**Results for crystals that contain boron: band gaps**

For 11 crystals that contain boron, the band gaps were calculated with the unnamed plane-wave code at the r2SCAN level. The results are given in the table. The crystal structures had been relaxed beforehand with rVV10. The mean atomic mass was determined from the formula of each crystal, not from the calculations.

\begin{tabular}{lrr}
\hline
crystal & mean atomic mass (u) & band gap (eV) \\
\hline
BN (P-6m2) & 12.4 & 4.864 \\
BN (P6\_3/mmc) & 12.4 & 4.127 \\
AlB3N4 (C2/m) & 14.4 & 3.201 \\
AlB2N3 (R32) & 15.1 & 2.697 \\
AlBN2 (P3m1) & 16.5 & 2.310 \\
Al2B4PN5 (Cm) & 16.5 & 0.000 \\
ScB2N3 (R32) & 18.1 & 0.000 \\
AlB2P3 (P3m1) & 23.6 & 0.000 \\
AlBP2 (P3m1) & 24.9 & 0.000 \\
AlB2As3 (Amm2) & 45.6 & 0.936 \\
AlBAs2 (P3m1) & 46.9 & 0.000 \\
\hline
\end{tabular}

A tendency is observed for the band gap to be smaller where the mean atomic mass is higher. AlB2As3 goes against this: its mean atomic mass is higher than that of Al2B4PN5 (45.6 u against 16.5 u), yet its band gap is larger (0.936 eV against 0.000 eV).